Calculated values of Young's modulus and volume per atom for crystals that contain germanium

Using SevenNet-l3i5+D3(BJ) in SevenNet, we calculate the Young's modulus and volume per atom for each of 12 crystals that contain germanium. The table shows the values.

| crystal | structure | Young's modulus (GPa) | volume per atom (Å³) |
|---|---|---|---|
| Na2GeO2 | P2_12_12_1 | 70 | 14.58 |
| HfGeO4 | P2/c | 143 | 12.24 |
| SiGeSnN4 | Pm | 140 | 13.18 |
| Ge2SeS3 | P3m1 | 48 | 19.94 |
| ZrGeO4 | Cmmm | 261 | 11.37 |
| ZrHfSiGeO8 | Pm | 279 | 10.73 |
| SiGeSn2O8 | P2/m | 287 | 10.48 |
| ZnCdGe2O6 | R3 | 225 | 10.26 |
| GeCO4 | F-43m | 63 | 15.16 |
| Zn2GePbP4 | I-4 | 63 | 21.79 |
| SiGeSn2O8 | Cmmm | 290 | 10.47 |
| Ti2GeO6 | C2 | 29 | 16.47 |

Of all entries, SiGeSn2O8 (Cmmm) shows the highest Young's modulus (290 GPa) and Ti2GeO6 the lowest Young's modulus (29 GPa). Sorting the rows by volume per atom shows that the Young's modulus mostly drops along the way, so a larger volume per atom tends to mean a lower Young's modulus. ZrHfSiGeO8 and ZnCdGe2O6 go against this tendency. The volume per atom of ZrHfSiGeO8 is larger (10.73 Å³ against 10.26 Å³), yet its Young's modulus is higher (279 GPa against 225 GPa). Likewise, Zn2GePbP4 shows the larger volume per atom (21.79 Å³, compared with 16.47 Å³ for Ti2GeO6), while its Young's modulus is higher: 63 GPa against 29 GPa for Ti2GeO6. Among the crystals that contain silicon, 4 in all, the mean Young's modulus is 249 GPa. For the rest it is 113 GPa.